### Table of band gaps for crystals of space group Pm

This table holds the band gaps that I calculated for 10 crystals of space group Pm. The calculations were done with r2SCAN in GPAW. All structures used here had first been relaxed with rev-vdW-DF2. The column with the mean atomic mass comes from the formulas, not from the calculations.

```
crystal      mean atomic mass (u)  band gap (eV)
Pt2Se3S                    109.86            0.0
Mo4Te3Se3SO                 87.63            0.0
Sn4Te2SeS                  105.13            0.5
Pb4TeSe2S                  143.30            0.6
Ge3SnTeSe3                  87.64            0.7
Mg2CdSnO4                   42.97            0.8
Ge5Sn3Se5S3                 75.64            0.8
Ge3SnSe2S2                  69.83            0.9
Mo4Se7S                     80.72            0.9
WSiBi2O8                    63.16            1.9
```

On the whole, a larger band gap goes with a lower mean atomic mass in this table. This does not hold for Pb4TeSe2S and Mo4Te3Se3SO. Although Pb4TeSe2S has the larger band gap (0.6 eV against 0.0 eV), its mean atomic mass of 143.30 u is higher than that of Mo4Te3Se3SO, 87.63 u. Another exception concerns Ge3SnSe2S2 and Mg2CdSnO4: Ge3SnSe2S2 has the larger band gap (0.9 eV against 0.8 eV), yet its mean atomic mass is higher than that of Mg2CdSnO4 (69.83 u against 42.97 u). Among the entries, 7 crystals contain sulfur. Their mean band gap comes to 0.5 eV, while the remaining crystals give 1.1 eV.